Table of width of the top valence band, density and c/a ratio for crystals that contain sulfur

This table covers 8 crystals that contain sulfur. For each crystal it gives width of the top valence band, density and c/a ratio. The values come from r2SCAN+rVV10 calculations run in the unnamed code.

```
crystal     structure  top valence band width (eV)  density (g/cm³)   c/a
MoS2     2H-MoS2 type                          1.7             4.90  3.92
ZrS2        CdI2 type                          2.0             3.77  1.59
SnS2        CdI2 type                          1.3             4.39  1.63
PtS2        CdI2 type                          2.5             7.68  1.44
GaS          P6_3/mmc                          2.1             3.91  4.35
TiS2        CdI2 type                          2.6             3.22  1.68
MoS2     3R-MoS2 type                          1.8             4.91  5.85
WS2      2H-MoS2 type                          1.9             7.58  3.94
```

For PtS2, the density is 7.68 g/cm³. No other crystal in the table reaches this value. At the other end, TiS2 has the lowest density, 3.22 g/cm³. In this table, the density and the width of the top valence band show no clear relation. The density is almost equal for PtS2 (7.68 g/cm³) and WS2 (7.58 g/cm³). The width of the top valence band, however, is 2.5 eV for the first and 1.9 eV for the second.